### Computed elastic constant C12, Young's modulus and elastic constant C11 for crystals that contain cadmium

The following table contains the elastic constant C12, Young's modulus and elastic constant C11 of 12 crystals that contain cadmium. These values were obtained by calculation with PBE+D3(BJ), run in VASP.

| crystal | C12 (GPa) | Young's modulus (GPa) | C11 (GPa) |
|---|---|---|---|
| CdHgI4 (P-4m2) | 4.6 | 14.7 | 30.22 |
| CdSnBr6 (R3) | 13.0 | 17.8 | 30.82 |
| CdGeBr6 (R3) | 15.4 | 18.5 | 33.96 |
| CdPbI4 (P3m1) | 13.2 | 18.9 | 31.10 |
| Cd2PI (R3m) | 35.2 | 19.1 | 67.03 |
| CdCl2 (R-3m) | 21.4 | 26.7 | 54.57 |
| ZnCdAsI (P3m1) | 32.2 | 31.7 | 73.23 |
| CdSe (wurtzite) | 43.9 | 36.6 | 68.49 |
| CdSe (zinc blende) | 45.4 | 37.5 | 60.23 |
| CdO (zinc blende) | 94.0 | 42.0 | 105.55 |
| NaCdP (P6_3mc) | 41.2 | 43.8 | 98.00 |
| CdSiN2 (R3m) | 94.2 | 159.7 | 216.98 |

On the whole, where the elastic constant C12 was higher, the Young's modulus was higher too. This tendency did not hold for CdSe (zinc blende) and NaCdP. Although CdSe (zinc blende) had the higher elastic constant C12 (45.4 GPa against 41.2 GPa), its Young's modulus of 37.5 GPa was lower than the 43.8 GPa of NaCdP. With almost the same elastic constant C12 (94.0 GPa against 94.2 GPa), CdO and CdSiN2 still differed markedly in Young's modulus (42.0 GPa against 159.7 GPa). No crystal in the table exceeded CdSiN2 in Young's modulus (159.7 GPa), and none fell below CdHgI4 (14.7 GPa).